### Table of band gaps for crystals that contain aluminium

We calculate the band gaps of 9 crystals that contain aluminium with HSE06, using VASP 6.6.1, and collect the results in the table below. We relax the crystal structures with PBEsol before these calculations. Unlike the other values, the mean atomic mass follows directly from the formula.

| crystal | structure | band gap (eV) | mean atomic mass (u) |
|---|---|---|---|
| AlGaP2O8 | C2 | 6.90 | 23.89 |
| CsAlSiO4 | C2 | 6.38 | 36.00 |
| LaLuAl2O6 | P-3m1 | 5.04 | 46.38 |
| Al2InP3 | Imm2 | 2.24 | 43.62 |
| TiAl2PbO6 | P4/mmm | 1.25 | 40.50 |
| LaAlP2 | P3m1 | 1.20 | 56.96 |
| Al8Sb4As3P | R3m | 1.17 | 59.91 |
| Al12W | Im-3 | 0.00 | 39.05 |
| ScAlP2 | P4/mmm | 0.00 | 33.47 |

Sorting by mean atomic mass does not bring the band gap values into any clear order.